I calculated the net spin moment per atom and formation energy of 11 crystals of space group Pmm2 that contain nickel with PBE, using VASP 6.6.1, and the values are collected below. I list the mean atomic mass for reference. It comes from the formula, not from the calculations.

```
crystal      net moment per atom (μB)  mean atomic mass (u)  formation energy (eV/atom)
MnFe2Ni7Pt2                     1.219                    81                       -0.16
CoNiSn2                         0.104                    89                        0.03
Fe3Ni5                          1.363                    58                       -0.03
Co4Ni2Cu5Pt                     0.663                    72                        0.07
La4Ni3Sn8                       0.000                   112                       -0.66
NiCu2Pt                         0.058                    95                       -0.06
Fe2CoNi                         1.852                    57                        0.03
Fe2Ni6Pd3Pt                     0.933                    82                       -0.05
TaNb2Co8Ni                      0.308                    75                       -0.21
Co3Ni3Sn2                       0.469                    74                       -0.02
Co2Ni2CuPd3                     0.722                    77                        0.01
```

Crystals with a higher mean atomic mass mostly have a smaller net spin moment per atom. Compared with Co4Ni2Cu5Pt, MnFe2Ni7Pt2 has a higher mean atomic mass (81 u against 72 u) and still a net spin moment per atom that is larger (1.219 μB against 0.663 μB). Split by whether they contain iron, the crystals give mean net spin moments per atom of 1.342 μB (the 4 that do) and 0.332 μB (the rest).